**Density and mean nearest-neighbour distance of crystals of space group I4/mmm**

We calculated the density and mean nearest-neighbour distance of 12 crystals of space group I4/mmm with PET-MAD-S 1.6. The calculations were run in UPET. The results are in the table. We did not calculate the mean atomic mass. It comes directly from the formula of each crystal.

```
crystal     mean atomic mass (u)  density (g/cm³)  mean nearest-neighbour distance (Å)
Hf2Zn                        141             12.0                                 2.88
Sc3InN4                       38              5.4                                 2.24
Zr4P4C                        56              3.8                                 2.46
Ta2NbW5                      172             17.1                                 2.78
Pb4CI4                       150              7.8                                 2.99
HfTiV2Zn12                    70              8.1                                 2.68
LaCo2B2                       56              7.1                                 2.19
YSc2InAs4                     74              5.5                                 2.82
In2TeS2                       84              5.8                                 2.85
MgC2                          16              2.2                                 1.56
NaZn2Ga2                      59              5.3                                 2.64
Cs5Sr2As3                    106              4.2                                 3.56
```

Crystals with a higher mean atomic mass mostly have a larger mean nearest-neighbour distance as well. This is a trend, not a strict rule. The trend does not hold for Ta2NbW5 and Cs5Sr2As3. Ta2NbW5 has a mean atomic mass of 172 u and Cs5Sr2As3 one of 106 u. Still, the mean nearest-neighbour distance of Ta2NbW5 is smaller: 2.78 Å against 3.56 Å. The mean nearest-neighbour distance is largest for Cs5Sr2As3, at 3.56 Å. It is smallest for MgC2, at 1.56 Å.